The table below lists volume per atom and elastic constant C11 for 14 crystals of three elements, calculated with PET-OMAD-S in UPET.

| crystal | structure | volume per atom (Å³) | C11 (GPa) |
|---|---|---|---|
| LiAuSe | P4/mmm | 21.8 | 19.5 |
| Cd2TeS | R3m | 29.2 | 70.9 |
| MgHgSe2 | P-4m2 | 27.4 | 71.3 |
| Sn4PbSe5 | I4/mmm | 26.7 | 79.8 |
| Zn6Te5Se | P-4m2 | 27.0 | 87.9 |
| CuGeP2 | I-42d | 18.3 | 103.7 |
| LiIn2Rh | Heusler | 16.6 | 118.5 |
| Si7GeSn2 | R3m | 22.9 | 123.1 |
| In2CS | R3m | 20.6 | 133.9 |
| InWO2 | R-3m | 13.5 | 151.5 |
| CuSbN2 | I-42d | 13.1 | 154.2 |
| Ta2NbP3 | P-6m2 | 15.5 | 258.0 |
| B5As2P3 | R3m | 12.4 | 323.4 |
| Sc3In2N5 | I4/mmm | 11.7 | 376.2 |

The data indicate that a smaller volume per atom is usually found alongside a higher elastic constant C11. An exception is found in Zn6Te5Se and LiAuSe: the elastic constant C11 of Zn6Te5Se is higher (87.9 GPa against 19.5 GPa), but its volume per atom of 27.0 Å³ is larger than the 21.8 Å³ of LiAuSe.